**Table of volume per atom and density for crystals of two elements**

Below are 10 crystals of two elements with their volume per atom and density. All values were calculated with PET-OMat-S using UPET 0.3.1.

```
crystal     structure  volume per atom (Å³)  density (g/cm³)
CeSi             Pnma                23.280              6.0
Al2W     antifluorite                18.944              6.9
V3Sn            Pm-3n                15.283              7.4
MnIn4           Im-3m                23.709              7.2
Fe3Ni            Cmmm                11.408              8.2
TiMo2            Fmmm                15.914              8.3
InCu2        P6_3/mmc                15.378              8.7
Fe5Si3       P6_3/mcm                11.320              6.7
Pt2Ge            Pnma                16.022             16.0
NbAs          WC type                17.843              7.8
```

In this table, the density and the volume per atom don't seem to be related in any clear way. The relation used throughout is density = mean atomic mass / volume per atom, times 1.6605 to go from u per Å³ to g/cm³. The largest volume per atom in the table belongs to MnIn4, at 23.709 Å³, and the smallest volume per atom belongs to Fe5Si3, at 11.320 Å³.